Crystals that contain beryllium: density, band gap and mean nearest-neighbour distance

The values in the table are not measured but calculated: density, band gap and mean nearest-neighbour distance for 11 crystals that contain beryllium, obtained with PBE in VASP. Keep in mind that the mean atomic mass needs no calculation of this kind, since the formula alone fixes it.

| crystal | density (g/cm³) | mean atomic mass (u) | band gap (eV) | mean nearest-neighbour distance (Å) |
|---|---|---|---|---|
| BeS (wurtzite) | 2.35 | 21 | 3.712 | 2.1104 |
| Mg3BeO4 (Cm) | 2.80 | 18 | 3.742 | 1.8209 |
| ZnBe5O6 (Cm) | 3.65 | 17 | 4.051 | 1.6724 |
| NaBeAs (half-Heusler) | 3.54 | 36 | 1.623 | 2.5341 |
| BeF2 (rutile) | 3.26 | 16 | 8.704 | 1.7025 |
| LiBeBi (P4/nmm) | 6.48 | 75 | 0.360 | 2.7163 |
| BePb2SeS2 (P3m1) | 5.70 | 94 | 0.598 | 2.5019 |
| BeCd2O3 (Imm2) | 6.06 | 47 | 0.488 | 1.8570 |
| Be2HgTe2S (P3m1) | 5.84 | 84 | 0.000 | 2.3655 |
| Zn3BeO4 (Cm) | 5.12 | 34 | 1.365 | 1.8268 |
| Zn3Be2SeS4 (R3m) | 3.78 | 42 | 1.967 | 2.2225 |

In this set, no crystal has a density above that of LiBeBi (6.48 g/cm³), and none has one below that of BeS (2.35 g/cm³). Here the band gap and the density tend to move in opposite directions. Not every pair follows this. Although ZnBe5O6 has a larger band gap than BeS (4.051 eV against 3.712 eV), its density is higher (3.65 g/cm³ against 2.35 g/cm³).

Keep in mind that PBE tends to give band gaps smaller than those measured. Keep in mind that volumes from PBE tend to be slightly larger than measured ones, which makes the densities slightly too low.